## Calculated values of longitudinal speed of sound, volume per atom and elastic constant C11 for crystals that contain aluminium

Calculations with r2SCAN in the unnamed code yield the longitudinal speed of sound, volume per atom and elastic constant C11 for 11 crystals that contain aluminium. These values make up the table.

| crystal | structure | longitudinal speed of sound (km/s) | volume per atom (Å³) | C11 (GPa) |
|---|---|---|---|---|
| Al3Ga2InAs6 | P31m | 5.3 | 23.7 | 132.9 |
| TiAlCu | half-Heusler | 6.5 | 16.1 | 198.7 |
| Ba2AlOsSe6 | Fm-3m | 3.9 | 25.2 | 98.2 |
| LiAlO2 | P4_12_12 | 8.1 | 10.4 | 145.9 |
| AlAgS2 | P3m1 | 5.4 | 18.3 | 136.0 |
| ScAl3O6 | R3 | 10.0 | 9.2 | 434.8 |
| TiAlAg2 | P4/mmm | 5.0 | 16.6 | 166.9 |
| Sc3AlN4 | R-3m | 10.1 | 10.6 | 449.9 |
| HfAl2 | P6/mmm | 5.4 | 17.4 | 197.7 |
| Al4SbAs2P | P-42m | 6.0 | 23.8 | 111.7 |
| TiAl2Cu | P-6m2 | 6.9 | 14.8 | 194.8 |

Of all crystals in the table, Sc3AlN4 has the highest longitudinal speed of sound, at 10.1 km/s. The lowest longitudinal speed of sound belongs to Ba2AlOsSe6, at 3.9 km/s. The longitudinal speed of sound mostly falls as the volume per atom rises. Compare Al4SbAs2P with TiAlAg2. The volume per atom is 23.8 Å³ for Al4SbAs2P and 16.6 Å³ for TiAlAg2. The longitudinal speed of sound, however, is 6.0 km/s for Al4SbAs2P and 5.0 km/s for TiAlAg2, so it is higher for Al4SbAs2P.